The table below lists the calculated mean nearest-neighbour distance and Fermi velocity of 9 crystals of two elements. All values were obtained with AM05+SOC in VASP.

| crystal | structure | mean nearest-neighbour distance (Å) | mean Fermi velocity (×10⁵ m/s) |
|---|---|---|---|
| AlIr | CsCl type | 2.5871 | 4.2 |
| Ta3Ru | Fm-3m | 2.7642 | 5.3 |
| NbS | NiAs type | 2.5065 | 5.3 |
| TaAs | rock salt | 2.6014 | 5.9 |
| Ta3Mo | Fm-3m | 2.7980 | 6.0 |
| TaP | rock salt | 2.5027 | 7.1 |
| NaIn | Fd-3m | 3.1798 | 7.1 |
| NaAu | Fd-3m | 2.9299 | 7.3 |
| TaN | rock salt | 2.1870 | 9.5 |

Of all the entries, TaN shows the highest Fermi velocity and AlIr the lowest: 9.5 ×10⁵ m/s against 4.2 ×10⁵ m/s. In this table, the Fermi velocity and the mean nearest-neighbour distance show no clear relation to each other. The Fermi velocity decreases without interruption in the series TaN 9.5 ×10⁵ m/s, TaP 7.1 ×10⁵ m/s, TaAs 5.9 ×10⁵ m/s, in which one element descends through its group.